Poisson's ratio, Young's modulus and formation energy of crystals that contain aluminium

For 9 crystals that contain aluminium I calculated the Poisson's ratio, Young's modulus and formation energy with SevenNet-l3i5 in SevenNet. The results are in the table that follows.

| crystal | structure | Poisson's ratio | Young's modulus (GPa) | formation energy (eV/atom) |
|---|---|---|---|---|
| AlInCu2Se4 | P-3m1 | 0.3834 | 36.1 | -0.35 |
| AlRe2B2 | Cmmm | 0.3192 | 193.8 | -0.23 |
| TaAlO4 | Pnc2 | 0.3168 | 220.0 | -2.88 |
| Al2GaSbAs2 | I-4m2 | 0.3025 | 69.8 | -0.32 |
| Al3P3N8 | P-6 | 0.3002 | 228.1 | -0.78 |
| AlGa4N5 | R-3m | 0.2990 | 265.3 | -0.24 |
| Sc3Al2InN6 | Cm | 0.2977 | 233.1 | -1.24 |
| CsAlSiO4 | Pnc2 | 0.2733 | 76.1 | -2.71 |
| YAlO3 | cubic perovskite | 0.2443 | 305.8 | -3.19 |

No crystal in the table exceeds YAlO3 in Young's modulus (305.8 GPa), and none falls below AlInCu2Se4 (36.1 GPa). Sorting the table by Young's modulus puts most crystals in roughly the reverse order by Poisson's ratio, so a higher Young's modulus usually means a lower Poisson's ratio. An example against the trend: Al3P3N8 has a higher Young's modulus than CsAlSiO4, 228.1 GPa compared with 76.1 GPa, and still a higher Poisson's ratio, 0.3002 compared with 0.2733. Averaged over the 3 crystals that contain nitrogen, the Young's modulus is 242.2 GPa, against 150.3 GPa for the rest.

Whether all of these crystals can actually be made is not something these calculations show. Some of them exist only on paper.